Table of density of states near the Fermi level and Fermi velocity for crystals that contain mercury

This data set holds 17 crystals that contain mercury with their density of states near the Fermi level and Fermi velocity, all calculated with PBE using FLEUR. Before these calculations, all structures were relaxed with PBEsol.

| crystal | structure | DOS within 0.2 eV of the Fermi level (states/eV per atom) | mean Fermi velocity (×10⁵ m/s) |
|---|---|---|---|
| LaHg | CsCl type | 1.39 | 3.48 |
| HgRu2Si | P4/mmm | 1.06 | 3.18 |
| LuVHg | I4mm | 0.94 | 2.09 |
| ScVHg | I4mm | 0.89 | 2.53 |
| TiHgPd2 | Heusler | 0.86 | 3.53 |
| CuHgO2 | P3m1 | 0.79 | 1.90 |
| LaHg2 | P6/mmm | 0.67 | 5.58 |
| HgTe | rock salt | 0.57 | 8.46 |
| HgSiBi2 | P3m1 | 0.51 | 4.54 |
| HgSbSe2 | R-3m | 0.48 | 7.26 |
| Hg2BiI | P3m1 | 0.43 | 6.15 |
| Zn2HgPb | F-43m | 0.41 | 11.09 |
| ZnHgSe2 | R-3m | 0.41 | 4.96 |
| HgTe | I-4m2 | 0.39 | 11.05 |
| CuHg3 | Cu3Au type | 0.34 | 10.94 |
| CdHgS2 | P4/mmm | 0.25 | 5.20 |
| HgS | NiAs type | 0.22 | 4.21 |

- A higher density of states near the Fermi level tended to go with a lower Fermi velocity in this table.
- An example that did not follow was HgTe (rock salt) against HgS. The density of states near the Fermi level was 0.57 states/eV per atom for HgTe (rock salt) and 0.22 states/eV per atom for HgS, yet the Fermi velocity of HgTe (rock salt) (8.46 ×10⁵ m/s) was higher than that of HgS (4.21 ×10⁵ m/s).
- At the two ends of the range of Fermi velocity stood Zn2HgPb with 11.09 ×10⁵ m/s and CuHgO2 with 1.90 ×10⁵ m/s.